The table below lists the lattice parameter c and volume per atom of 8 crystals of space group R32. All values were calculated with GFN1-xTB in tblite.

```
crystal,c (Å),volume per atom (Å³)
Ga3InO6,28.198,11.01
AlGa3O6,27.848,10.31
ScGa3O6,27.507,10.14
Ru11Mo,26.376,14.50
TaRu11,26.081,14.05
B3PN2,25.465,11.98
B6AsN5,19.848,10.17
B5SbN6,19.498,10.24
```

The crystal with the largest lattice parameter c is Ga3InO6 (28.198 Å), and the one with the smallest lattice parameter c is B5SbN6 (19.498 Å). The volume per atom and the lattice parameter c show no clear connection in these results. It is instructive to compare AlGa3O6 with B5SbN6. Their volume per atom is almost the same (10.31 Å³ and 10.24 Å³), yet the lattice parameter c is 27.848 Å for AlGa3O6 and 19.498 Å for B5SbN6. We can split the table into two groups. The 3 crystals that contain boron have an average lattice parameter c of 21.604 Å, and the other crystals average 27.202 Å.